## Films that contain nickel: mean nearest-neighbour distance and work function

This entry lists 12 films that contain nickel together with their mean nearest-neighbour distance and work function, which I obtained from PBEsol calculations in VASP 6.6.1.

```
crystal          crystal structure                    film  mean nearest-neighbour distance (Å)  work function (eV)
InNiAuSn(11-20)               P3m1                   4.1 Å                                2.541               4.330
VNi2(001)                     Immm                  18.8 Å                                2.477               4.997
Zn2Ni3Sn2(001)                C2/m                  14.1 Å                                2.449               4.306
GaNi2Bi(010)                Pmc2_1                  18.0 Å                                2.432               4.288
NiSe(10-10)              NiAs type                  12.6 Å                                2.431               5.082
Al2NiCu(100)                  Imm2                   6.9 Å                                2.421               4.383
MnFeNi(100)                   I4mm                   3.6 Å                                2.369               4.259
NiPdGe2(100)                Pmn2_1                   7.0 Å                                2.366               4.551
Ni3IrSi4(001)                    –  9 Å, Ir at the surface                                2.336               4.893
CoNi2Si6(11-20)              P-3m1                   7.5 Å                                2.300               4.938
NiAs2(100)                    Pnnm                  11.7 Å                                2.291               4.787
NiP(001)                      Pbca                   8.9 Å                                2.193               4.881
```

The largest work function here belongs to NiSe(10-10), at 5.082 eV. At the other end is MnFeNi(100), with 4.259 eV. I see no clear relation between the mean nearest-neighbour distance and the work function in this table.